**Elastic constant C12, longitudinal speed of sound and density for crystals of four elements**

The table below lists the elastic constant C12, longitudinal speed of sound and density of 19 crystals of four elements, calculated with PBE in VASP.

```
crystal             C12 (GPa)  longitudinal speed of sound (km/s)  density (g/cm³)
Hg4TeSeS2 (P3m1)         35.8                                 2.9              7.3
ZnCd2HgSe4 (P3m1)        36.9                                 3.4              5.9
CsLiWO4 (F-43m)          28.4                                 3.5              4.1
K2Ca2SbAs (P4mm)          3.8                                 3.5              2.7
Rb2KScH6 (Fm-3m)          8.3                                 4.0              2.2
BaSrSO (R3m)             49.0                                 4.3              4.6
Zn2Cd2SeS3 (P3m1)        44.0                                 4.3              4.6
Zn4TeSeS2 (P3m1)         41.4                                 4.4              4.7
K2NaYF6 (Fm-3m)          17.1                                 4.6              2.9
MgZn2HgO4 (P3m1)         83.0                                 4.8              6.4
TiPbSeO2 (P4/mmm)       139.6                                 5.0              7.2
Ga4SbAsP2 (P-42m)        43.0                                 5.0              4.7
CaTiTeO2 (P3m1)          76.4                                 5.0              4.9
BaLaGaO4 (I4mm)          78.1                                 5.2              6.6
GaInCu2O4 (P-3m1)        78.2                                 5.5              6.1
KLaHf2O6 (P4/mmm)        69.5                                 6.2              7.5
TiTaAl5Co (P4/mmm)      123.9                                 6.4              5.8
ScAl2InN4 (P3m1)        104.1                                 7.6              4.3
MgSc4ZnO8 (F-43m)       108.4                                 8.0              3.9
```

Among these crystals, the highest longitudinal speed of sound belongs to MgSc4ZnO8, at 8.0 km/s, and the lowest to Hg4TeSeS2, at 2.9 km/s. Where the elastic constant C12 is higher, the longitudinal speed of sound is in most cases higher too. One case against the tendency: MgZn2HgO4, with a higher elastic constant C12 than KLaHf2O6 (83.0 GPa against 69.5 GPa), has a longitudinal speed of sound of 4.8 km/s, which is lower than the 6.2 km/s of KLaHf2O6.